The table lists density and Poisson's ratio for 10 crystals of space group Pm-3m. All values were calculated with PBEsol in Quantum ESPRESSO.

```
crystal   density (g/cm³)  Poisson's ratio
Ca4S3O               2.76           0.2188
Cs4ClF3              4.16           0.3074
Hf3CdN4             12.43           0.2550
Sc3SnC               4.91           0.1827
La3PbC               7.64           0.2332
Sr4SeS3              3.98           0.2333
Zn3CdO4              7.23           0.3467
Sr3CaO4              4.74           0.2354
Sr3PbSe4             5.54           0.2544
Na8S3O               1.98           0.2649
```

Of all the crystals here, Zn3CdO4 has the highest Poisson's ratio. Its value is 0.3467. The lowest Poisson's ratio is that of Sc3SnC, 0.1827. Compare density with Poisson's ratio. No clear pattern emerges in this table.